Listed here are 14 crystals that contain mercury with their volume per atom, longitudinal speed of sound, Poisson's ratio and Young's modulus, as calculated with Stillinger-Weber in LAMMPS.

```
crystal              volume per atom (Å³)  longitudinal speed of sound (km/s)  Poisson's ratio  Young's modulus (GPa)
CdHg4Te5 (Imm2)                    33.755                                 2.9           0.3376                  41.28
Hg4Te3Se (Cm)                      32.247                                 2.8           0.3461                  40.97
Cd4Hg4Te6SeS (Pmm2)                31.795                                 3.2           0.3216                  48.14
Cd4Hg2Te4SeS (C2)                  31.265                                 3.4           0.3085                  53.88
Hg3Te2S (P3m1)                     30.518                                 3.0           0.3512                  43.53
Zn3HgTe3Se (Cm)                    28.161                                 3.7           0.3306                  56.96
HgSe (zinc blende)                 28.148                                 3.0           0.3375                  50.32
HgCdSe2 (Pmn2_1)                   27.915                                 3.5           0.2986                  63.51
Zn2CdHg3Te3S3 (Cm)                 27.433                                 3.8           0.3309                  63.59
Zn3HgTe3S (Pmm2)                   27.338                                 3.7           0.3378                  56.69
Hg4TeS3 (Cm)                       26.997                                 3.3           0.3489                  54.63
CdHg2Se2S (Imm2)                   26.973                                 3.5           0.3085                  64.34
Hg5Se2S3 (R3m)                     26.266                                 3.4           0.3406                  58.49
ZnCd9Hg2S12 (Cm)                   24.437                                 4.6           0.2533                  93.80
```

Where one crystal has a higher Young's modulus than another, its volume per atom is usually smaller. The tendency does not hold for HgCdSe2 and Hg4TeS3: with 63.51 GPa the Young's modulus of HgCdSe2 is higher than the 54.63 GPa of Hg4TeS3, while the volume per atom of HgCdSe2, 27.915 Å³, is larger than that of Hg4TeS3, 26.997 Å³. Taking only the 9 crystals that contain tellurium, I get a mean volume per atom of 29.945 Å³. For the rest the mean is 26.748 Å³.